### Table of maximum atomic spin moment, density and volume per atom for crystals of three elements

So far I have finished 8 crystals of three elements. The table shows their maximum atomic spin moment, density and volume per atom, all calculated with PBE in GPAW.

| crystal | structure | max. spin moment of an atom (μB) | density (g/cm³) | volume per atom (Å³) |
|---|---|---|---|---|
| NiCu2Pt | F-43m | 0.3 | 12.32 | 12.838 |
| FeNiO3 | R-3 | 1.3 | 5.87 | 9.200 |
| FeNi6Pt | Fm-3m | 3.0 | 10.68 | 11.722 |
| YFeO3 | cubic perovskite | 2.4 | 5.92 | 10.818 |
| Co2PdPt | I4/mmm | 1.9 | 12.96 | 13.432 |
| MnFe6Pt | P4/mmm | 2.6 | 9.77 | 12.436 |
| Mn2BiSb | P-6m2 | 3.3 | 8.44 | 21.680 |
| FeNiB | Fmmm | 1.8 | 7.75 | 8.958 |

Among these results, FeNiB has the smallest volume per atom (8.958 Å³) and Mn2BiSb the largest volume per atom (21.680 Å³). Broadly, a crystal with a higher density also has a larger volume per atom in these results. I note an exception in NiCu2Pt compared with Mn2BiSb: its density is higher (12.32 g/cm³ versus 8.44 g/cm³), while its volume per atom is smaller (12.838 Å³ versus 21.680 Å³). I compute density as the mean atomic mass in u divided by the volume per atom in Å³, and multiply by 1.6605 to get g/cm³. Among the crystals that contain iron, 5 in all, the volume per atom averages 10.627 Å³, against 15.983 Å³ for the others.